Crystals that contain antimony: refractive index and maximum zone-centre phonon frequency without LO shift

Using VASP with PBE+D3(BJ), the refractive index and maximum zone-centre phonon frequency without LO shift were calculated for 15 crystals that contain antimony. The table below shows what came out.

| crystal | structure | long-wavelength refractive index | max. phonon at Γ, no LO shift (cm⁻¹) |
|---|---|---|---|
| SbOF | Pna2_1 | 1.952 | 672.19 |
| BSb | zinc blende | 3.345 | 600.48 |
| SbOF | P2_1/c | 2.111 | 571.79 |
| LiSbO2 | P4mm | 2.391 | 530.47 |
| Sb2IBrO2 | P4mm | 2.875 | 449.84 |
| SbCl3 | R-3 | 1.881 | 323.94 |
| Sb2S2IBr | Pmn2_1 | 3.148 | 313.45 |
| SbAsI3Cl3 | P3 | 2.318 | 272.31 |
| InSbI3Cl3 | P3 | 2.254 | 234.91 |
| Sb2I3Cl3 | P31m | 2.410 | 210.59 |
| BiSbI3Cl3 | P3 | 2.355 | 204.54 |
| SbBr3 | R-3 | 2.309 | 197.49 |
| SbI3 | P-31m | 2.764 | 165.20 |
| SbI3 | R-3 | 2.753 | 165.03 |
| BiSbI6 | R3 | 2.679 | 151.33 |

In this table, the maximum zone-centre phonon frequency without LO shift and the refractive index do not seem to be related in any clear way.